**Survey of crystals that contain oxygen: volume per atom, bulk modulus and band gap**

Each of the 6 crystals that contain oxygen in the table has its volume per atom, bulk modulus and band gap from a calculation with PBEsol, run in VASP.

```
crystal	structure	volume per atom (Å³)	bulk modulus (GPa)	band gap (eV)
Sr6Si2SO	C2/m	28.76	41	0.6
Lu4O	Pm-3m	21.15	74	0.0
ZnCdSn2O4	P4/mmm	13.84	127	0.0
CaPbC2O6	R-3	13.33	75	4.0
MgAl2O4	Imma	9.34	202	4.6
SiO2	I4_1/amd	8.65	237	6.0
```

Crystals with a larger band gap mostly have a smaller volume per atom. Sr6Si2SO and ZnCdSn2O4 go against the tendency. With 0.6 eV against 0.0 eV, the band gap of Sr6Si2SO is larger, while its volume per atom, 28.76 Å³, is larger than that of ZnCdSn2O4, 13.84 Å³. As a rule, PBEsol gives band gaps below the measured ones.